# Worked example: maximum shift of a host atom and maximum atomic spin moment of point defects in crystals that contain bismuth

The table below lists the maximum shift of a host atom and maximum atomic spin moment of 15 point defects in crystals that contain bismuth, all calculated with PBE in VASP 6.6.1.

\begin{tabular}{lrrrr}
\hline
crystal & crystal structure & defect & max. shift of a host atom (Å) & max. spin moment of an atom (μB) \\
\hline
Ca6BiPCl6 & P4/mmm & Cl vacancy (site 2 of 3), cell of 27 atoms & 0.049 & 0.039 \\
LiBiF6 & R-3 & Li interstitial, cell of 33 atoms & 0.246 & 0.209 \\
BiFeO3 & R3c & Fe-on-Bi antisite, cell of 30 atoms & 0.309 & 3.884 \\
Mg2VBiO6 & Pnma & V vacancy, cell of 39 atoms & 1.362 & 0.422 \\
Sc2FeBiO6 & R3 & Bi interstitial, cell of 41 atoms & 3.810 & 3.807 \\
InBi2SbTe6 & – & Sb-on-Te antisite (next to 1 Bi and 2 In), sheet, cell of 20 atoms & 0.461 & 0.150 \\
Li2BiAsO6 & R3 & Li-on-As antisite, cell of 40 atoms & 0.374 & 0.549 \\
Sc2AlBiO6 & R3 & Sc vacancy (site 1 of 2), cell of 39 atoms & 0.593 & 0.061 \\
Li2NbBiO6 & R3 & Bi interstitial, cell of 41 atoms & 3.321 & 0.160 \\
TiMoBi2O8 & C2 & Ti-on-Bi antisite (site 2 of 2), cell of 24 atoms & 0.296 & 0.519 \\
ScFeBi2O6 & R3 & Bi vacancy (site 2 of 2), cell of 29 atoms & 0.288 & 3.890 \\
CrBiO3 & R32 & O vacancy (6-fold site), cell of 29 atoms & 0.313 & 3.438 \\
NaBiS2 & R-3m & S-on-Bi antisite, cell of 28 atoms & 0.412 & 0.266 \\
AlFeBi2O6 & R3 & Bi vacancy (site 1 of 2), cell of 29 atoms & 0.354 & 3.913 \\
InNi3Bi & P-6m2 & Ni-on-In antisite, cell of 30 atoms & 0.110 & 0.367 \\
\hline
\end{tabular}

For these crystals, the maximum shift of a host atom and the maximum atomic spin moment do not appear to be related in any clear way. The maximum atomic spin moment ranges from 0.039 μB for the Cl vacancy in Ca6BiPCl6 up to 3.913 μB for the Bi vacancy in AlFeBi2O6.